In this experiment 13 crystals of three elements were calculated with PBE in VASP 6.6.1, and their density and Drude plasma energy are set out below.

```
crystal,structure,density (g/cm³),Drude plasma energy (eV)
Al3PN2,P3m1,2.9,2.3
ZrTiC,R3m,5.5,3.5
TaInSe2,P-6m2,7.7,3.5
Ti2TaC3,Immm,8.2,5.4
TaMoSi2,R-3m,8.4,5.0
HfMo2Si2,I4/mmm,8.6,5.4
MnFe2Co,P3m1,9.0,5.3
PdMoGe,P4/nmm,9.4,5.5
CoCuPd,P3m1,9.8,6.0
ZrHfRu2,Heusler,11.4,4.2
CdAg2Au,P3m1,11.7,7.9
Ta2VC3,Immm,11.7,6.0
HfTa2C3,Immm,13.8,6.6
```

The Drude plasma energy and the density broadly go together: crystals whose Drude plasma energy is higher mostly have a higher density. Ti2TaC3 and ZrHfRu2 do not fit the pattern. With 5.4 eV, Ti2TaC3 has a higher Drude plasma energy than ZrHfRu2 with 4.2 eV, yet the density of Ti2TaC3 (8.2 g/cm³) is lower than that of ZrHfRu2 (11.4 g/cm³). No crystal in the table exceeds CdAg2Au in Drude plasma energy (7.9 eV), and none falls below Al3PN2 (2.3 eV).